### Crystals that contain zirconium: Fermi velocity and formation energy

The table holds calculated Fermi velocity and formation energy. It covers 7 crystals that contain zirconium. The calculations used PBE in VASP.

| crystal | structure | mean Fermi velocity (×10⁵ m/s) | formation energy (eV/atom) |
|---|---|---|---|
| ZrHfB2 | P4/mmm | 6.445 | -0.3995 |
| ZrInNiAu | P4mm | 5.398 | -0.3490 |
| ZrTaC2 | R3m | 4.725 | -0.2331 |
| ZrZn3 | Fm-3m | 5.161 | -0.1468 |
| ZrWSi2 | Pmmm | 5.353 | -0.1384 |
| ZrNbCu2 | Amm2 | 1.883 | 0.0306 |
| ZrNb | P2_1/m | 2.966 | 0.0727 |

ZrNb has the highest formation energy in the table, 0.0727 eV/atom. ZrHfB2 has the lowest formation energy, -0.3995 eV/atom. In most cases a higher Fermi velocity goes with a lower formation energy. This is a tendency, not a law. Not every pair fits. For ZrWSi2 the Fermi velocity is 5.353 ×10⁵ m/s and the formation energy is -0.1384 eV/atom. For ZrTaC2 they are 4.725 ×10⁵ m/s and -0.2331 eV/atom. The formation energy of ZrWSi2 is higher, although its Fermi velocity is higher. The Fermi velocity is almost equal for ZrInNiAu (5.398 ×10⁵ m/s) and ZrWSi2 (5.353 ×10⁵ m/s). The formation energy is not: -0.3490 eV/atom against -0.1384 eV/atom.